# Films with (110) faces: maximum atomic spin moment and density of states near the Fermi level

The table lists maximum atomic spin moment and density of states near the Fermi level for 14 films with (110) faces. All values were calculated with PBE in Quantum ESPRESSO 7.5. Structure relaxation used a different method: PBEsol.

```
crystal         crystal structure                     film  max. spin moment of an atom (μB)  DOS within 0.2 eV of the Fermi level (states/eV per atom)
MnPtSb(110)          half-Heusler                   10.9 Å                              3.84                                                        0.4
FeRh(110)                       –  10 Å, Fe at the surface                              3.23                                                        0.8
In2Fe3Rh5(110)                  –  10 Å, In at the surface                              3.22                                                        0.7
FeNiPt2(110)                 Pmmm                    8.6 Å                              3.16                                                        1.1
FePt(110)                  P4/mmm                   11.4 Å                              3.12                                                        0.8
FeCo(110)                       –  10 Å, Fe at the surface                              2.85                                                        0.6
Fe(110)                       bcc                   11.8 Å                              2.50                                                        1.0
CoPt(110)                       –   8 Å, Co at the surface                              2.08                                                        1.4
Co3PdPt2(110)                   –  11 Å, Pd at the surface                              2.03                                                        1.3
Co(110)                         –   9 Å, Co at the surface                              1.84                                                        1.1
CoPt2Mo(110)                    –   8 Å, Mo at the surface                              1.27                                                        1.0
CoNiRu2(110)                 Pmmm                    4.2 Å                              1.25                                                        1.3
Ni(110)                       fcc                    7.3 Å                              0.80                                                        1.7
NiRh4(110)                      –  13 Å, Ni at the surface                              0.00                                                        1.6
```

The trend is negative. A larger maximum atomic spin moment usually comes with a lower density of states near the Fermi level. The trend fails for CoPt(110) and CoPt2Mo(110). By maximum atomic spin moment, CoPt(110) is ahead: 2.08 μB against 1.27 μB. By density of states near the Fermi level, the result is higher for CoPt(110): 1.4 states/eV per atom against 1.0 states/eV per atom. Another departure involves FeRh(110) and FeCo(110). With 3.23 μB, FeRh(110) exceeds the 2.85 μB of FeCo(110) in maximum atomic spin moment. The density of states near the Fermi level of FeRh(110) still does not follow. At 0.8 states/eV per atom, it is higher than the 0.6 states/eV per atom of FeCo(110). At the top of the maximum atomic spin moment range is MnPtSb(110), with 3.84 μB. At the bottom is NiRh4(110), with 0.00 μB.